## Summary of mean nearest-neighbour distance and density for crystals that contain tantalum

This memo collects calculated mean nearest-neighbour distance and density for 6 crystals that contain tantalum. The calculations were run with SCAN in VASP. The mean atomic mass column follows from the chemical formula and does not depend on the calculations.

```
crystal    structure  mean nearest-neighbour distance (Å)  density (g/cm³)  mean atomic mass (u)
NaLaTa2O6      Fm-3m                               2.1616              8.1                  62.0
TaNbCN          P3m1                               2.2007             11.5                  75.0
TaVO5         Pmn2_1                               1.7785              5.7                  44.6
TaNbC          P-3m1                               2.1923             11.4                  95.3
TaSi2         P6_222                               2.5564              9.2                  79.0
TaAl2Cu       P4/mmm                               2.7130              8.6                  74.6
```

In most cases, a higher density goes together with a higher mean atomic mass. Comparing TaNbCN with TaNbC shows an exception. The density of TaNbCN is higher (11.5 g/cm³ against 11.4 g/cm³), while its mean atomic mass is lower (75.0 u against 95.3 u). Two crystals with nearly equal density are TaNbCN (11.5 g/cm³) and TaNbC (11.4 g/cm³). Their mean atomic mass still differs clearly: 75.0 u for TaNbCN, 95.3 u for TaNbC. At the upper end of the density values is TaNbCN, with 11.5 g/cm³. At the lower end is TaVO5, with 5.7 g/cm³.